# Mean nearest-neighbour distance and lattice parameter c of crystals of the NiAs type from calculation

The mean nearest-neighbour distance and lattice parameter c in this table belong to 10 crystals of the NiAs type and result from calculations with PBEsol in VASP. You do not need a calculation for the mean atomic mass, since the formula already gives it.

```
crystal  mean nearest-neighbour distance (Å)  mean atomic mass (u)   c (Å)
SbI                                    3.299                124.33  10.118
TaGe                                   2.700                126.79   8.190
AlNi                                   2.475                 42.84   7.678
LaAs                                   3.093                106.92   7.506
NbSe                                   2.618                 85.94   6.992
PbO                                    2.579                111.60   6.269
TcN                                    2.133                 55.50   5.656
PdS                                    2.506                 69.24   5.654
PdSn                                   2.724                112.56   5.505
NiB                                    1.919                 34.75   3.449
```

- Sort the table by mean atomic mass, and the mean nearest-neighbour distance mostly increases along with it.
- The tendency breaks for TaGe and LaAs. With 126.79 u against 106.92 u, the mean atomic mass of TaGe is higher, yet its mean nearest-neighbour distance (2.700 Å) is smaller than that of LaAs (3.093 Å).
- SbI has the largest mean nearest-neighbour distance in the table, 3.299 Å, and NiB has the smallest, 1.919 Å.